**Point defects in crystals that contain iron: change in volume per atom, substitution energy and maximum atomic spin moment**

Calculations with r2SCAN in the unnamed plane-wave code give the change in volume per atom, substitution energy and maximum atomic spin moment of 9 point defects in crystals that contain iron, collected in the table below.

```
crystal,crystal structure,defect,change in volume (%),substitution energy (eV),max. spin moment of an atom (μB)
FeNi3,Cu3Au type,"Mn-doped, cell of 32 atoms",1.08,0.18,3.581
FeCo2Si,Heusler,"Pb-doped, cell of 32 atoms",3.54,3.58,3.159
AlFeCo2,Heusler,"Ir-doped, cell of 32 atoms",1.58,-0.56,2.990
FeCo3,P4/mmm,"Ru-doped, cell of 32 atoms",1.23,0.66,2.918
Fe,bcc,"Pd-doped, cell of 32 atoms",1.02,-0.31,2.884
Fe3Ge,Fm-3m,"Co-doped, cell of 32 atoms",0.01,-0.47,2.760
AlFe3,Fm-3m,"Ru-doped, cell of 32 atoms",1.13,0.21,2.705
Fe6Ge2B,P-62m,"Si-doped, cell of 27 atoms",-1.00,-0.70,2.540
FeGe,P2_13,"Sb-doped, cell of 32 atoms",1.68,1.00,2.280
```

- By and large, the higher the substitution energy, the larger the change in volume per atom.
- The tendency has exceptions, among them Mn-doped FeNi3 and Ir-doped AlFeCo2. Although the substitution energy of Mn-doped FeNi3 is higher, at 0.18 eV against -0.56 eV, its change in volume per atom is smaller: 1.08 % against 1.58 %.
- Pb-doped FeCo2Si tops the list for change in volume per atom with 3.54 %, while Si-doped Fe6Ge2B comes last with -1.00 %.
- For change in volume per atom, the 3 crystals that contain cobalt average 2.12 %, against 0.65 % for the others.

The defects are taken as neutral, with energies for atoms exchanged with the pure elements.